**Density and lattice parameter b in crystals of space group Pmc2_1 that contain carbon, computed values**

Using VASP 6.6.1 with r2SCAN, density and lattice parameter b were calculated for 6 crystals of space group Pmc2_1 that contain carbon. The table gives the results. No calculation lies behind the mean atomic mass. It is fixed by the composition in the formula.

```
crystal   mean atomic mass (u)  density (g/cm³)   b (Å)
WSiC2                    58.99              8.8  6.1430
Nb3BC                    60.31              8.2  6.1033
HfSiC2                   57.65              7.6  6.1537
TiSiC2                   24.99              3.6  5.8753
SrMgC2O6                 23.19              3.4  6.4943
SrCaC2O6                 24.77              3.3  6.4071
```

Broadly, where the lattice parameter b is larger, the mean atomic mass is lower. Not every pair fits. WSiC2 has 6.1430 Å for the lattice parameter b and TiSiC2 has 5.8753 Å, but the mean atomic mass of WSiC2 (58.99 u) is higher than that of TiSiC2 (24.99 u).

Averaged over the 3 crystals that contain silicon, the lattice parameter b is 6.0573 Å, against 6.3349 Å for the rest. At 6.4943 Å, the lattice parameter b of SrMgC2O6 is the largest in the set, while TiSiC2 sits at the bottom with 5.8753 Å.